## Calculated density of states near the Fermi level, surface energy, mean nearest-neighbour distance and work function for films with (001) faces

We consider 7 films with (001) faces. Their density of states near the Fermi level, surface energy, mean nearest-neighbour distance and work function were calculated with VASP 6.6.1 at the PBEsol level and are listed below.

| crystal | crystal structure | film | DOS within 0.2 eV of the Fermi level (states/eV per atom) | surface energy (J/m²) | mean nearest-neighbour distance (Å) | work function (eV) |
|---|---|---|---|---|---|---|
| ReW2(001) | Fmmm | 13.3 Å | 0.936 | 3.645 | 2.66 | 5.04 |
| NiCu6(001) | C2/m | 22.5 Å | 0.416 | 1.925 | 2.48 | 4.62 |
| TaNi3(001) | Pmmn | 9.0 Å | 0.610 | 2.876 | 2.46 | 4.46 |
| Mo(001) | bcc | 4.7 Å | 2.182 | 3.793 | 2.64 | 4.15 |
| PtPb4(001) | Ccce | 10.0 Å | 0.604 | 0.639 | 2.77 | 4.01 |
| HfTa2C3(001) | I4/mmm | 20.2 Å | 0.327 | 1.861 | 2.20 | 3.66 |
| HfN(001) | rock salt | 6.7 Å | 0.325 | 1.712 | 2.19 | 2.30 |

The density of states near the Fermi level is highest for Mo(001), at 2.182 states/eV per atom, and lowest for HfN(001), at 0.325 states/eV per atom. A tendency can be seen in the table: a higher surface energy mostly comes with a higher density of states near the Fermi level. Not every pair follows this pattern. For HfTa2C3(001) the surface energy is 1.861 J/m² and for PtPb4(001) it is 0.639 J/m², so HfTa2C3(001) has the higher surface energy, yet the density of states near the Fermi level of HfTa2C3(001), 0.327 states/eV per atom, is lower than the 0.604 states/eV per atom of PtPb4(001).